Crystals of space group C2/m that contain nitrogen and their calculated minimum optical phonon frequency, maximum zone-centre phonon frequency without LO shift and mean nearest-neighbour distance

The table lists the minimum optical phonon frequency, maximum zone-centre phonon frequency without LO shift and mean nearest-neighbour distance of 11 crystals of space group C2/m that contain nitrogen. All values were calculated with PET-OMat-S in UPET.

<table>
<tr><th>crystal</th><th>min. optical phonon at Γ (cm⁻¹)</th><th>max. phonon at Γ, no LO shift (cm⁻¹)</th><th>mean nearest-neighbour distance (Å)</th></tr>
<tr><td>Sc2BN3</td><td>-107.65</td><td>1208</td><td>1.77</td></tr>
<tr><td>Sc2Al3InN6</td><td>-129.51</td><td>719</td><td>2.00</td></tr>
<tr><td>YGa5N6</td><td>-104.76</td><td>648</td><td>2.08</td></tr>
<tr><td>LuScGa6N8</td><td>-158.75</td><td>681</td><td>2.09</td></tr>
<tr><td>Zr2HfCrN4</td><td>86.16</td><td>570</td><td>2.19</td></tr>
<tr><td>Sc7AlN8</td><td>140.89</td><td>669</td><td>2.21</td></tr>
<tr><td>YAlIn2N4</td><td>-60.62</td><td>606</td><td>2.23</td></tr>
<tr><td>Sc7GaN8</td><td>91.71</td><td>633</td><td>2.23</td></tr>
<tr><td>Sc7InN8</td><td>113.19</td><td>620</td><td>2.24</td></tr>
<tr><td>YSc3In2N6</td><td>122.97</td><td>583</td><td>2.29</td></tr>
<tr><td>Y3Sc4N7</td><td>132.71</td><td>600</td><td>2.30</td></tr>
</table>

Across the table, the minimum optical phonon frequency is highest for Sc7AlN8 and lowest for LuScGa6N8. The two values are 140.89 cm⁻¹ and -158.75 cm⁻¹. Where the minimum optical phonon frequency is higher, the mean nearest-neighbour distance is usually larger as well.

Sc7AlN8 runs against this tendency when compared with Sc7InN8. Its minimum optical phonon frequency is higher, with 140.89 cm⁻¹ as opposed to 113.19 cm⁻¹. Its mean nearest-neighbour distance, however, is smaller, with 2.21 Å as opposed to 2.24 Å. Sc2BN3 likewise breaks the pattern relative to LuScGa6N8. It has the higher minimum optical phonon frequency of the two, -107.65 cm⁻¹ compared with -158.75 cm⁻¹. Its mean nearest-neighbour distance is nonetheless smaller, 1.77 Å compared with 2.09 Å. A single element is replaced by the next one down its group in the series Sc7AlN8 140.89 cm⁻¹, Sc7GaN8 91.71 cm⁻¹, Sc7InN8 113.19 cm⁻¹. The minimum optical phonon frequency shows no steady trend across these replacements. The table lists imaginary phonon frequencies as negative numbers. Any such value indicates that the structure is not stable as it stands.